# Change in volume per atom, distance to the site's neighbours and maximum gap near the Fermi level, calculated for antimony-doped crystals

For 9 antimony-doped crystals, change in volume per atom, distance to the site's neighbours and maximum gap near the Fermi level were calculated with PBE in GPAW, and the table gives the results.

```
crystal   crystal structure                                                              defect  change in volume (%)  mean distance to neighbours (Å)  max. gap near the Fermi level (eV)
CaCdF4                 Pmmn                                          Sb-doped, cell of 24 atoms                  3.72                             2.35                                2.97
ZnSiO3                  R32                                          Sb-doped, cell of 40 atoms                  4.02                             2.12                                1.40
Si4GeC5               I-4m2                                          Sb-doped, cell of 50 atoms                  1.01                             2.08                                1.36
SiGeO4                 Cmmm                                          Sb-doped, cell of 24 atoms                  8.40                             2.04                                1.29
Si4SnC5               I-4m2                                          Sb-doped, cell of 50 atoms                 -0.14                             2.10                                1.15
SiGeSnN4                 Cm                                          Sb-doped, cell of 28 atoms                  0.93                             2.11                                0.86
ZnSe               wurtzite  Sb-doped, +2% biaxial strain in the (0001) plane, cell of 36 atoms                  0.77                             2.60                                0.79
SiGe               wurtzite                                          Sb-doped, cell of 36 atoms                  1.38                             2.60                                0.26
Si5Ge2Sn                R3m                                          Sb-doped, cell of 32 atoms                 -0.16                             2.60                                0.21
```

Of all entries, Sb-doped CaCdF4 has the largest maximum gap near the Fermi level (2.97 eV) and Sb-doped Si5Ge2Sn the smallest (0.21 eV). As a rule, though not in every case, the crystals with a larger maximum gap near the Fermi level also have a larger change in volume per atom. Sb-doped Si4SnC5 and Sb-doped SiGe go against this tendency. The maximum gap near the Fermi level of Sb-doped Si4SnC5 is 1.15 eV and that of Sb-doped SiGe is 0.26 eV, but the change in volume per atom of Sb-doped Si4SnC5, -0.14 %, is smaller than that of Sb-doped SiGe, 1.38 %. For the 5 crystals that contain germanium, the maximum gap near the Fermi level averages 0.80 eV. The remaining crystals average 1.58 eV.